For 12 crystals that contain zinc, the volume per atom, formation energy and density were calculated with PET-MAD-S 1.6 in UPET 0.3.1. The values are given below.

| crystal | volume per atom (Å³) | formation energy (eV/atom) | density (g/cm³) |
|---|---|---|---|
| ZnGeN2 (P3m1) | 11.52 | −0.181 | 5.980 |
| ZnSiN2 (P-6m2) | 11.91 | 0.320 | 4.233 |
| Rb2MgZnH6 (Fm-3m) | 12.88 | −0.187 | 3.438 |
| ZnSnN2 (R3m) | 13.56 | −0.018 | 6.493 |
| TiZnCdPd (Pmm2) | 16.37 | −0.226 | 8.424 |
| MgZnPbS3 (P3m1) | 19.94 | −0.983 | 5.457 |
| Zn4SiSn3P8 (C2) | 21.70 | −0.299 | 4.274 |
| Ba2ZnN2 (I4/mmm) | 22.37 | −0.657 | 5.463 |
| Zn3Cd2Se2S3 (R3m) | 23.04 | −0.860 | 4.864 |
| Zn6Te4SeS (C2) | 25.89 | −0.680 | 5.419 |
| Zn4Te3Se (I-42m) | 26.97 | −0.653 | 5.566 |
| ZnCd2Br4F2 (I4/mmm) | 29.82 | −1.423 | 4.008 |

The formation energy of ZnSiN2, 0.320 eV/atom, is the highest formation energy in the table. At the other end stands ZnCd2Br4F2 with −1.423 eV/atom. A larger volume per atom tends to go with a lower formation energy, though not in every case. Against the tendency, the formation energy of Zn4Te3Se is higher than that of MgZnPbS3 (−0.653 eV/atom against −0.983 eV/atom), although Zn4Te3Se has the larger volume per atom (26.97 Å³ against 19.94 Å³). Averaged over the 4 crystals that contain nitrogen, the formation energy is −0.134 eV/atom. Over the remaining crystals it is −0.664 eV/atom.